Crystals of space group P-4m2 that contain selenium: longitudinal speed of sound, Grüneisen parameter and basal-plane lattice thermal conductivity at 300 K

The table lists the longitudinal speed of sound, Grüneisen parameter and basal-plane lattice thermal conductivity at 300 K of 7 crystals of space group P-4m2 that contain selenium, calculated with PBEsol in VASP.

```
crystal  longitudinal speed of sound (km/s)  Grüneisen parameter at 300 K  basal-plane lattice thermal conductivity at 300 K (W/(m K))
Cd2TeSe                               3.381                         0.482                                                          4.7
ZnCdSe2                               3.945                         0.639                                                          7.4
Cd2SeS                                3.866                         0.463                                                          9.5
MgZnSe2                               4.394                         0.600                                                         13.5
Zn2SeS                                4.858                         0.805                                                         19.0
ZnBeSe2                               4.987                         0.857                                                         24.6
Be2TeSe                               5.203                         0.875                                                         57.4
```

Of all crystals in the table, Be2TeSe has the highest longitudinal speed of sound, at 5.203 km/s. Cd2TeSe has the lowest, at 3.381 km/s. For most crystals in the table, a higher longitudinal speed of sound corresponds to a higher basal-plane lattice thermal conductivity at 300 K. ZnCdSe2 has a higher longitudinal speed of sound than Cd2SeS (3.945 km/s against 3.866 km/s), but its basal-plane lattice thermal conductivity at 300 K is lower (7.4 W/(m K) against 9.5 W/(m K)). Of the crystals in the table, 3 contain cadmium. Their mean longitudinal speed of sound is 3.731 km/s, while that of the others is 4.861 km/s.